### Calculated band gap and mean nearest-neighbour distance for crystals that contain nitrogen

For 10 crystals that contain nitrogen, band gap and mean nearest-neighbour distance were calculated with HSE06 in VASP 6.6.1. The table sums up what came out.

| crystal | structure | band gap (eV) | mean nearest-neighbour distance (Å) |
|---|---|---|---|
| NbN | WC type | 0.0 | 2.215 |
| InN | wurtzite | 0.7 | 2.155 |
| Sn3N4 | P6_3/m | 1.5 | 2.024 |
| CuAsN2 | I-42d | 1.6 | 1.875 |
| ScAlN2 | P4/mmm | 1.8 | 2.152 |
| GaN | rock salt | 1.9 | 2.108 |
| Ca2NiN2 | I4/mmm | 2.5 | 2.032 |
| ScBN2 | R3m | 3.7 | 1.700 |
| CN | Pnnm | 5.4 | 1.424 |
| Si3N4 | P31c | 6.2 | 1.724 |

In most cases a larger band gap goes along with a smaller mean nearest-neighbour distance. The trend breaks for ScAlN2 and Sn3N4. With 1.8 eV against 1.5 eV, the band gap of ScAlN2 is larger, while its mean nearest-neighbour distance of 2.152 Å is larger than the 2.024 Å of Sn3N4. Si3N4 comes out on top for band gap with 6.2 eV, while NbN sits at the bottom with 0.0 eV.